## Films with (11-20) faces: surface energy and band gap

Using VASP with PBE, we calculated the surface energy and band gap of 8 films with (11-20) faces. The table summarises these values.

| crystal | crystal structure | film | surface energy (J/m²) | band gap (eV) |
|---|---|---|---|---|
| HfNbC2(11-20) | P-6m2 | 9.6 Å | 3.330 | 0.000 |
| GaAl3N4(11-20) | R-3m | 4.4 Å | 2.941 | 0.000 |
| Al2CO(11-20) | P-6m2 | 10.4 Å | 1.169 | 2.328 |
| SrZn2As2(11-20) | P-3m1 | 4.3 Å | 0.495 | 1.330 |
| InAlSb2(11-20) | R3m | 4.5 Å | 0.351 | 1.210 |
| AuSbTe2(11-20) | R3m | 8.3 Å | 0.274 | 0.000 |
| K4ZnSeC(11-20) | R3m | 11.1 Å | 0.238 | 0.000 |
| AlGaAsN(11-20) | P3m1 | 7.1 Å | −0.048 | 0.862 |

For this set of crystals, the band gap and the surface energy vary without any clear link between them. For the surface energy, the two extremes are HfNbC2(11-20), at 3.330 J/m², and AlGaAsN(11-20), at −0.048 J/m².